For 12 films that contain germanium, the table gives the surface energy, ionisation energy and electron affinity as PBE calculations in VASP 6.6.1 yield them.

| crystal | crystal structure | film | surface energy (J/m²) | ionisation energy (eV) | electron affinity (eV) |
|---|---|---|---|---|---|
| MgGeO3(0001) | R-3 | 9.3 Å | 0.91 | 5.80 | 2.2 |
| Si6GeC(11-20) | P3m1 | 9.2 Å | 0.62 | 4.93 | 4.5 |
| ZnGeN2(11-20) | P3m1 | 9.6 Å | 0.99 | 5.14 | 5.1 |
| CdGeN2(11-20) | R3m | 10.0 Å | 0.46 | 5.07 | 5.0 |
| TiGeO4(010) | Cmmm | 13.0 Å | 0.72 | 7.75 | 6.4 |
| Ge2SiN4(010) | P2_1/m | 4.6 Å | 2.24 | 6.00 | 5.5 |
| HfGeO4(001) | I4_1/a | 8.0 Å | 0.89 | 7.49 | 4.0 |
| GePb4C3(11-20) | P3m1 | 9.8 Å | 0.51 | 4.18 | 4.1 |
| GeSnS2(010) | Cm | 7.9 Å | 0.10 | 4.77 | 3.7 |
| SiGeO4(001) | P2_1 | 7.1 Å | 1.42 | 8.06 | 5.4 |
| Mg2GeSe3(11-20) | P-3m1 | 7.9 Å | 0.39 | 4.87 | 3.6 |
| Mg2Ge(111) | antifluorite | 3.7 Å | 0.62 | 3.53 | 2.9 |

Crystals with a higher surface energy tend to have a higher ionisation energy as well. ZnGeN2(11-20) and TiGeO4(010) run against this trend: ZnGeN2(11-20) has the higher surface energy (0.99 J/m² against 0.72 J/m²), yet its ionisation energy is lower, 5.14 eV against 7.75 eV. SiGeO4(001) has the highest ionisation energy in the table, 8.06 eV, and Mg2Ge(111) the lowest, 3.53 eV. A mean ionisation energy of 7.28 eV characterizes the 4 crystals that contain oxygen, while the remaining crystals average 4.81 eV.